**Electron affinity, band gap and ionisation energy across a set of films with (110) faces**

The table lists 9 films with (110) faces together with their electron affinity, band gap and ionisation energy, as calculated with PBE+D3(BJ) in VASP. Before these calculations, we relaxed all structures with PBE.

| crystal | crystal structure | film | electron affinity (eV) | band gap (eV) | ionisation energy (eV) |
|---|---|---|---|---|---|
| InAs(110) | zinc blende | 4.4 Å | 3.6 | 1.496 | 5.093 |
| CdS(110) | zinc blende | 16.5 Å | 4.6 | 1.372 | 5.997 |
| CdTe(110) | zinc blende | 4.7 Å | 3.5 | 1.948 | 5.402 |
| SnSiO4(110) | I4_1/amd | 4.6 Å | 6.1 | 1.739 | 7.877 |
| CaO(110) | rock salt | 13.7 Å | 1.4 | 2.221 | 3.646 |
| GaSb(110) | zinc blende | 11.0 Å | 4.1 | 0.429 | 4.502 |
| Li3As(110) | Fm-3m | 6.5 Å | 3.4 | 0.711 | 4.157 |
| LaSO(110) | Cmce | 8.2 Å | 1.8 | 1.950 | 3.793 |
| Na2HgO2(110) | I4/mmm | 9.8 Å | 2.9 | 1.917 | 4.795 |

The band gap is largest for CaO(110) and smallest for GaSb(110), with values of 2.221 eV and 0.429 eV. As a rough rule here, the larger the electron affinity, the smaller the band gap. The trend does not hold for SnSiO4(110) compared with Li3As(110). With 6.1 eV against 3.4 eV, SnSiO4(110) has the larger electron affinity, but its band gap of 1.739 eV is larger than that of Li3As(110), which is 0.711 eV. The 4 crystals that contain oxygen have a mean band gap of 1.957 eV, compared with 1.191 eV for the rest.